For 8 crystals of space group P4/mbm, we calculated maximum zone-centre phonon frequency without LO shift and lattice parameter c with PBE, using the unnamed code. The results are given in the following table.

| crystal | max. phonon at Γ, no LO shift (cm⁻¹) | c (Å) |
|---|---|---|
| Ti2CrB2 | 717 | 3.14 |
| Zr2CrB2 | 660 | 3.41 |
| ScAlO3 | 851 | 3.62 |
| Rb2BrF | 207 | 3.94 |
| Ca3In2 | 179 | 4.05 |
| Ca3Hg2 | 161 | 4.15 |
| Ca3Mg2 | 213 | 4.31 |
| Ca3Ag2 | 179 | 4.38 |

There is a general tendency for the maximum zone-centre phonon frequency without LO shift to be lower in crystals whose lattice parameter c is larger. Not every pair follows the rule. For Ca3Mg2 the lattice parameter c is 4.31 Å and for Ca3In2 it is 4.05 Å, yet the maximum zone-centre phonon frequency without LO shift of Ca3Mg2 (213 cm⁻¹) is higher than that of Ca3In2 (179 cm⁻¹). If the table is split into the 4 crystals that contain calcium and the remainder, the mean maximum zone-centre phonon frequency without LO shift is 183 cm⁻¹ in the first group and 609 cm⁻¹ in the second.